These 11 crystals of space group Imm2 that contain germanium are listed with their Young's modulus and formation energy, which we calculated with SevenNet-0 in SevenNet.

| crystal | Young's modulus (GPa) | formation energy (eV/atom) |
|---|---|---|
| Si4Ge5Pb | 37.5 | 0.10 |
| Si3Ge5Sn2 | 45.2 | 0.03 |
| Si4Ge3Sn3 | 50.3 | 0.08 |
| Si2Ge3Sn | 50.7 | 0.02 |
| Si4Ge5Sn | 66.9 | 0.02 |
| SiGe | 85.0 | -0.01 |
| VMo3Si4Ge4 | 152.6 | -0.34 |
| NbW3Si7Ge | 155.9 | -0.38 |
| TaW3Si7Ge | 160.0 | -0.36 |
| VW3Si7Ge | 169.1 | -0.37 |
| TiRuGe2O8 | 233.2 | -1.79 |

As the formation energy goes up, the Young's modulus mostly goes down. The trend fails for Si4Ge3Sn3 and Si3Ge5Sn2. Si4Ge3Sn3 leads in formation energy, 0.08 eV/atom to 0.03 eV/atom, and yet its Young's modulus of 50.3 GPa is higher than the 45.2 GPa of Si3Ge5Sn2.

Si4Ge5Pb has the highest formation energy in the table, 0.10 eV/atom, while TiRuGe2O8 has the lowest, -1.79 eV/atom. The mean formation energy is 0.04 eV/atom for the 4 crystals that contain tin and -0.45 eV/atom for all the others.